### Table of volume per atom, density and shear modulus for crystals of two elements

Here we list 12 crystals of two elements together with their volume per atom, density and shear modulus. The values are results of PBE calculations that we run in the unnamed plane-wave code. The column for mean atomic mass comes from the formula alone.

| crystal | structure | mean atomic mass (u) | volume per atom (Å³) | density (g/cm³) | shear modulus (GPa) |
|---|---|---|---|---|---|
| LiCl | rock salt | 21.20 | 17.078 | 2.06 | 20 |
| TaBe12 | I4/mmm | 22.24 | 8.624 | 4.28 | 144 |
| LaAs | zinc blende | 106.92 | 39.450 | 4.50 | 4 |
| SnC | R-3m | 65.36 | 17.070 | 6.36 | 39 |
| BaS2 | C2/c | 67.15 | 29.959 | 3.72 | 14 |
| Li2F | CdI2 type | 10.96 | 12.257 | 1.48 | 15 |
| Ta2O5 | Pbam | 63.13 | 17.976 | 5.83 | 24 |
| Si9Ge | I-4m2 | 32.54 | 20.740 | 2.61 | 61 |
| BaCa5 | C2/m | 56.29 | 45.280 | 2.06 | 7 |
| MnSi2 | I4/mcm | 37.04 | 12.543 | 4.90 | 115 |
| Si7Ge | P-43m | 33.65 | 20.807 | 2.69 | 61 |
| VO2 | fluorite | 27.65 | 8.916 | 5.15 | 107 |

The table places TaBe12 at one end of the shear modulus range, with 144 GPa, and LaAs at the other, with 4 GPa. Crystals with a larger volume per atom mostly have a lower shear modulus. Compare Si9Ge with Li2F: Si9Ge has the larger volume per atom, 20.740 Å³ against 12.257 Å³, while its shear modulus of 61 GPa is higher than the 15 GPa of Li2F. Expect slightly too large volumes from PBE, and therefore slightly too low densities.